## Screening germanium vacancies by outward shift of the neighbours and maximum shift of a host atom

The table below lists the outward shift of the neighbours and maximum shift of a host atom of 6 germanium vacancies, calculated with GFN1-xTB in tblite.

| crystal | crystal structure | defect | mean outward shift of neighbours (Å) | max. shift of a host atom (Å) |
|---|---|---|---|---|
| Si2Ge3Sn | I-4m2 | Ge vacancy (next to 4 Si), cell of 53 atoms | -0.169 | 0.2 |
| Ge7Sn | Pmn2_1 | Ge vacancy (site 6 of 7), cell of 31 atoms | -0.073 | 0.2 |
| SiGe7 | R3m | Ge vacancy (site 3 of 3), +1.6% biaxial strain in the (111) plane, cell of 31 atoms | -0.045 | 0.3 |
| Si4Ge3Sn | P3m1 | Ge vacancy (next to 4 Si), cell of 31 atoms | -0.234 | 0.4 |
| Si4Ge2SnC3 | P3m1 | Ge vacancy (3-fold site), cell of 29 atoms | -0.496 | 0.5 |
| Ge3Sn | Pmn2_1 | Ge vacancy (site 5 of 6), cell of 31 atoms | -0.281 | 0.6 |

Sorting the table by outward shift of the neighbours shows the maximum shift of a host atom mostly decreasing as the outward shift of the neighbours increases. Compare the Ge vacancy in SiGe7 and the Ge vacancy in Si2Ge3Sn. The outward shift of the neighbours of the Ge vacancy in SiGe7 (-0.045 Å) is larger than that of the Ge vacancy in Si2Ge3Sn (-0.169 Å), but the maximum shift of a host atom of the Ge vacancy in SiGe7 (0.3 Å) is larger than that of the Ge vacancy in Si2Ge3Sn (0.2 Å).